Using PBE as implemented in VASP 6.6.1, the elastic constant C13, minimum optical phonon frequency, volume per atom and Young's modulus were calculated for 10 crystals that contain copper. The results are shown below.

| crystal | C13 (GPa) | min. optical phonon at Γ (cm⁻¹) | volume per atom (Å³) | Young's modulus (GPa) |
|---|---|---|---|---|
| CuAgCl2 (R3m) | 33.71 | 22 | 23.223 | 16.12 |
| InCu3O2 (R-3m) | 39.28 | 54 | 16.648 | 23.82 |
| AlInCu2Se4 (P-3m1) | 35.93 | 11 | 25.000 | 35.98 |
| ScCuTe2 (P3m1) | 36.90 | 67 | 26.380 | 60.91 |
| CuAuSn2 (P-3m1) | 51.57 | 77 | 21.471 | 71.37 |
| SrCuN (P6_3/mmc) | 44.01 | 96 | 15.653 | 104.38 |
| Cu5W (P6_322) | 107.70 | 51 | 12.790 | 127.01 |
| Ta2Cu (P4/mmm) | 125.18 | 51 | 18.108 | 131.09 |
| AlCoCu (P3m1) | 76.18 | 106 | 12.481 | 145.21 |
| CaCuO2 (P4/mmm) | 27.63 | 82 | 12.098 | 158.97 |

On the whole, the Young's modulus decreases as the volume per atom increases. Not every pair follows this. Although ScCuTe2 has a larger volume per atom than CuAgCl2 (26.380 Å³ against 23.223 Å³), its Young's modulus is higher (60.91 GPa against 16.12 GPa). In this set, no crystal has a Young's modulus above that of CaCuO2 (158.97 GPa), and none has one below that of CuAgCl2 (16.12 GPa).